# Results on volume per atom, band gap and formation energy for crystals that contain oxygen

For 18 crystals that contain oxygen, the volume per atom, band gap and formation energy have been calculated with PBE+D3, using CP2K. The results are collected in the table below.

```
crystal,volume per atom (Å³),band gap (eV),formation energy (eV/atom)
TlHg3O2 (Pmma),24.222,0.00,-0.0613
As4S3O3 (C2),21.169,2.07,-0.5737
BaPbSO2 (P4/mmm),20.960,0.00,-1.3101
Ba2Ga2HgO6 (R-3m),17.832,0.68,-1.7548
CdHgO2 (P3m1),17.724,0.00,-0.6300
MgZnSn2O4 (I4mm),17.434,1.53,-1.3819
SrO (rock salt),17.247,3.27,-2.8050
NaInO (P4/mmm),17.062,0.00,-0.9873
CuSnO2 (P4mm),15.782,0.00,-0.7351
NaAgO (P4/mmm),14.810,0.00,-0.5819
Ba3CaMg2B3O9F3 (R3),14.539,3.97,-2.9879
MgZn2Cd3O6 (Cm),14.437,0.33,-1.4166
Si3Sb2O9 (P6_3/m),13.910,3.93,-2.1504
Li2GaInO4 (P-3m1),12.447,2.04,-1.7290
CaMg3O4 (Pm-3m),10.966,3.24,-2.6618
LiHN2O6 (R32),9.483,0.00,0.9128
Al2SiO5 (Cmcm),9.366,5.63,-2.8620
Al2SiO5 (C2/c),8.585,5.65,-2.8862
```

Taking separately the 3 crystals that contain silicon, one obtains a mean band gap of 5.07 eV. The other crystals give a mean of 1.14 eV. A larger band gap is, for the most part, accompanied by a lower formation energy. This does not hold for As4S3O3 and BaPbSO2. The band gap is 2.07 eV for As4S3O3 and 0.00 eV for BaPbSO2, while the formation energy is −0.5737 eV/atom and −1.3101 eV/atom, so the formation energy of As4S3O3 is higher.

The band gaps reported here, calculated with PBE+D3, are usually smaller than measured values. Calculations of this type do not indicate whether each of these crystals can be synthesised. Some are known only on paper.